Calculated density of states near the Fermi level and net spin moment per atom of films that contain vanadium

This table contains calculated density of states near the Fermi level and net spin moment per atom for 7 films that contain vanadium. Method: PBE. Code: unnamed code.

```
crystal,crystal structure,film,DOS within 0.2 eV of the Fermi level (states/eV per atom),net moment per atom (μB)
Sc4V3In2N9(10-10),–,"8 Å, In at the surface",0.3,0.100
VO2(001),rutile,7.1 Å,0.4,0.200
Ta5V2N7(11-20),–,"10 Å, V at the surface",0.3,0.224
Zr2VN3(10-10),–,"8 Å, V at the surface",0.6,0.141
VPt3(111),Cu3Au type,11.3 Å,1.1,0.238
VCrPt4(100),C2/m,4.2 Å,1.4,0.674
VTeO(100),Cmmm,9.6 Å,0.6,0.355
```

The table shows a broad positive relation between density of states near the Fermi level and net spin moment per atom: a higher density of states near the Fermi level usually accompanies a larger net spin moment per atom. The trend does not hold for Zr2VN3(10-10) relative to Ta5V2N7(11-20): density of states near the Fermi level 0.6 states/eV per atom against 0.3 states/eV per atom, net spin moment per atom 0.141 μB against 0.224 μB. The crystal with the higher density of states near the Fermi level thus has the smaller net spin moment per atom. Averaged over the 3 crystals that contain nitrogen, the density of states near the Fermi level is 0.4 states/eV per atom. The average over the others is 0.9 states/eV per atom.